### Density and bulk modulus calculated for crystals of space group P4/m

Listed below are the density and bulk modulus of 13 crystals of space group P4/m. The values were calculated with SevenNet 0.13.0 at the SevenNet-l3i5 level.

| crystal | density (g/cm³) | bulk modulus (GPa) |
|---|---|---|
| Li2TaNbO6 | 5.4 | 143.2 |
| Li2NbVO6 | 3.9 | 141.7 |
| MnFeW4B4 | 13.9 | 314.4 |
| MnCr4FeB4 | 6.7 | 300.7 |
| Li2NbBiO6 | 5.4 | 115.3 |
| Li2TaSbO6 | 5.9 | 144.4 |
| Li2TaPO6 | 5.5 | 168.7 |
| Cs2GeSnI6 | 4.4 | 12.9 |
| Cr4FeCoB4 | 6.8 | 305.6 |
| Na2TaNbO6 | 5.6 | 129.0 |
| Sr2HfSnO6 | 6.8 | 151.5 |
| Li2NbSbO6 | 4.6 | 138.7 |
| Fe2CoNi2 | 8.6 | 196.2 |

A broad positive correlation between bulk modulus and density is observed, with a higher bulk modulus mostly going together with a higher density. One counterexample is found in Li2NbVO6, whose bulk modulus is higher than that of Li2NbBiO6 (141.7 GPa against 115.3 GPa) while its density is lower (3.9 g/cm³ against 5.4 g/cm³). When the crystals are divided according to whether they contain iron, mean densities of 9.0 g/cm³ (for the 4 that do) and 5.3 g/cm³ (for the others) are obtained. The densities range from 3.9 g/cm³ for Li2NbVO6 to 13.9 g/cm³ for MnFeW4B4.